Using PBE as implemented in CP2K, we obtain the volume per atom and effective electron mass of 11 crystals of space group R-3m, shown in the table.

```
crystal	volume per atom (Å³)	electron mass (mₑ)
Ba2IN	32.6	0.566
RbKSn2O3	24.3	0.321
LaCuO2	18.6	0.698
KLuF4	16.1	0.542
Y4GaN5	13.8	0.276
Hf5SiN8	12.5	0.332
MgCN2	11.4	0.928
Zr3Hf2O10	11.0	1.077
ScGa6InN8	10.5	0.245
ZnGeN2	10.0	0.459
ScAl6InN8	9.4	0.693
```

With 1.077 mₑ, Zr3Hf2O10 tops the table in effective electron mass, and ScGa6InN8 comes last with 0.245 mₑ. No consistent trend links the volume per atom to the effective electron mass among the crystals listed. These calculations do not establish that every crystal listed can be synthesised. Some are known only as theoretical structures.